## Mean nearest-neighbour distance and surface energy across a set of films that contain arsenic

The table below collects the mean nearest-neighbour distance and surface energy of 14 films that contain arsenic, all of them calculated with MACE-MPA-0 in MACE 0.3.16.

```
crystal           crystal structure    film  mean nearest-neighbour distance (Å)  surface energy (J/m²)
B3AsN2(100)                    Imm2   5.7 Å                                1.544                   −1.1
PbSbAsO6(11-20)                P312  10.4 Å                                1.931                    0.7
NiAs2(010)                     Pnnm   5.8 Å                                2.349                    0.7
LiFeAs(100)                  P4/nmm   5.6 Å                                2.438                    1.1
Al4GaAs5(100)                  Imm2   8.1 Å                                2.452                    0.6
GaAlAs2(11-20)                  R3m  10.0 Å                                2.456                    0.6
CdCoAs(100)                  P4/nmm   6.0 Å                                2.470                    0.6
WAs(110)                     I4_1md   7.1 Å                                2.484                    1.2
Al2GaIn2As5(010)                 Cm   6.2 Å                                2.494                    0.5
AlGaInAs3(100)                 Imm2   8.2 Å                                2.502                    0.5
AlIn2As3(010)                    Cc   6.4 Å                                2.514                    0.5
MgSnAs2(110)                  I-42d   4.3 Å                                2.599                    0.5
TlAs(110)               zinc blende   6.7 Å                                2.694                    0.3
SrMg2As2(11-20)               P-3m1  13.2 Å                                2.754                    0.7
```

Among these crystals the mean nearest-neighbour distance is largest for SrMg2As2(11-20), at 2.754 Å, and smallest for B3AsN2(100), at 1.544 Å. The mean nearest-neighbour distance and the surface energy of these crystals do not appear to be related in any clear way.